The table lists the degree of spin polarisation near the Fermi level and density of states near the Fermi level of 13 crystals that contain oxygen, as calculated with r2SCAN in VASP 6.6.1. The geometries used here had been relaxed with PBE. No calculation is required for the mean atomic mass, which is determined by the formula.

| crystal | structure | degree of spin polarisation (%) | DOS within 0.2 eV of the Fermi level (states/eV per atom) | mean atomic mass (u) |
|---|---|---|---|---|
| FeNiO3 | R-3 | 100 | 0.297 | 33 |
| CaRuO3 | I4/mcm | 97 | 0.308 | 38 |
| Sr2ZrRuO6 | I4/m | 100 | 0.273 | 46 |
| FeO | rock salt | 100 | 0.638 | 36 |
| Sc2RuBiO6 | R3 | 100 | 0.457 | 50 |
| VO2 | rutile | 100 | 0.458 | 28 |
| TiRuPb2O6 | Pmm2 | 79 | 0.139 | 66 |
| CrHg2O4 | I4/mmm | 52 | 0.284 | 74 |
| NbRuPb2O6 | P4/mmm | 84 | 0.222 | 70 |
| TiMoPb2O6 | Fm-3m | 77 | 0.287 | 65 |
| Y2MnFeO6 | Fm-3m | 98 | 0.232 | 38 |
| Sr2RuPbO6 | I4/m | 11 | 0.183 | 58 |
| HfV2O6 | P-3m1 | 100 | 0.521 | 42 |

Where the mean atomic mass is higher, the degree of spin polarisation near the Fermi level is, as a rule, lower. Against this trend, the degree of spin polarisation near the Fermi level of Sc2RuBiO6 (100 %) is higher than that of CaRuO3 (97 %), even though the mean atomic mass of Sc2RuBiO6 (50 u) is higher than that of CaRuO3 (38 u). Averaged over the 4 crystals that contain lead, the degree of spin polarisation near the Fermi level is 63 %. For the other crystals the average is 94 %.